The table below lists the change in volume per atom and density of states near the Fermi level of 10 point defects in crystals that contain nickel, calculated with r2SCAN+SOC in the unnamed code.

| crystal | crystal structure | defect | change in volume (%) | DOS within 0.4 eV of the Fermi level (states/eV per atom) |
|---|---|---|---|---|
| In2Ni3Se2 | R-3m | N-doped, cell of 28 atoms | −2.69 | 0.45 |
| Al6Ni3PtRu2 | P4/mmm | 16.7% Ge | 1.46 | 0.40 |
| NiPd2IrGe2 | P4/nmm | 25% In | 4.49 | 0.32 |
| HfNi2Si2 | I4/mmm | W-doped, cell of 45 atoms | −1.01 | 0.50 |
| InNi | CsCl type | Zn-doped, cell of 32 atoms | −1.39 | 0.47 |
| LiNi2P2 | I4/mmm | Al-doped, cell of 25 atoms | 0.38 | 0.45 |
| ZrNi3 | P6_3/mmc | 25% Hf | −0.51 | 0.33 |
| NiSi | P2_13 | Sn-doped, cell of 32 atoms | 2.93 | 0.34 |
| InNi3Sn2 | P6/mmm | Pb-doped, cell of 36 atoms | 0.49 | 0.43 |
| Al3Ni2 | P-3m1 | Sn-doped, cell of 30 atoms | 1.56 | 0.25 |

Of the crystals in the table, NiPd2IrGe2 with 25% In has the largest change in volume per atom (4.49 %) and N-doped In2Ni3Se2 the smallest (−2.69 %). In most cases, a crystal with a larger change in volume per atom has a lower density of states near the Fermi level. Comparing Al6Ni3PtRu2 with 16.7% Ge with ZrNi3 with 25% Hf gives a counterexample. The change in volume per atom is larger for Al6Ni3PtRu2 with 16.7% Ge (1.46 % against −0.51 %), while the density of states near the Fermi level is higher (0.40 states/eV per atom against 0.33 states/eV per atom).